### Table of effective electron mass and minimum direct gap for crystals of two elements

We calculated the effective electron mass and minimum direct gap of 13 crystals of two elements with LDA. The calculations were run in FLEUR, and the results are collected in the table below. The crystal structures were relaxed beforehand with PBEsol, a different method from the one used for the values here. The mean atomic mass is given from the formula of each crystal. No calculation of the structure enters it.

| crystal | structure | electron mass (mₑ) | minimum direct gap (eV) | mean atomic mass (u) |
|---|---|---|---|---|
| Na3Sb | Fm-3m | 0.042 | 0.4 | 47.7 |
| CdTe | wurtzite | 0.047 | 0.5 | 120.0 |
| Na2O | Pn-3m | 0.227 | 0.6 | 20.7 |
| FeP2 | Pnnm | 1.144 | 0.7 | 39.3 |
| AlAs | wurtzite | 0.298 | 1.6 | 51.0 |
| GaP | zinc blende | 0.313 | 1.7 | 50.3 |
| BAs | wurtzite | 0.317 | 2.2 | 42.9 |
| BAs | zinc blende | 0.299 | 3.3 | 42.9 |
| GeC | zinc blende | 0.326 | 3.5 | 42.3 |
| CsBr | rock salt | 0.356 | 4.1 | 106.4 |
| PbF2 | Pnma | 0.882 | 4.4 | 81.7 |
| CsCl | rock salt | 0.392 | 4.6 | 84.2 |
| BaCl2 | fluorite | 0.382 | 5.3 | 69.4 |

Broadly, the effective electron mass follows the minimum direct gap: a larger minimum direct gap mostly goes with a larger effective electron mass. One exception is GeC. Its minimum direct gap is larger than that of FeP2 (3.5 eV against 0.7 eV), yet its effective electron mass is smaller (0.326 mₑ against 1.144 mₑ).